**Table: minimum optical phonon frequency and lattice parameter b, crystals of space group Cm that contain germanium**

The table lists minimum optical phonon frequency and lattice parameter b for 7 crystals of space group Cm that contain germanium, all calculated with PBE in CP2K.

```
crystal    min. optical phonon at Γ (cm⁻¹)  b (Å)
Si4Ge5Sn                              56.0   4.04
CuAgGeS3                              41.4   3.87
Ge5Pb3                                20.9   4.42
Ge3TeSeS                              63.4   4.03
SiGe                                  90.7   3.97
CuAgGeTe3                             32.7   4.46
SiGe3Pb2                              37.6   4.35
```

SiGe has the highest minimum optical phonon frequency, at 90.7 cm⁻¹. Ge5Pb3 has the lowest, at 20.9 cm⁻¹. In crystals whose minimum optical phonon frequency is higher, the lattice parameter b is mostly smaller. Ge3TeSeS goes against this: its minimum optical phonon frequency is higher than that of CuAgGeS3 (63.4 cm⁻¹ against 41.4 cm⁻¹), yet its lattice parameter b of 4.03 Å is larger than the 3.87 Å of CuAgGeS3.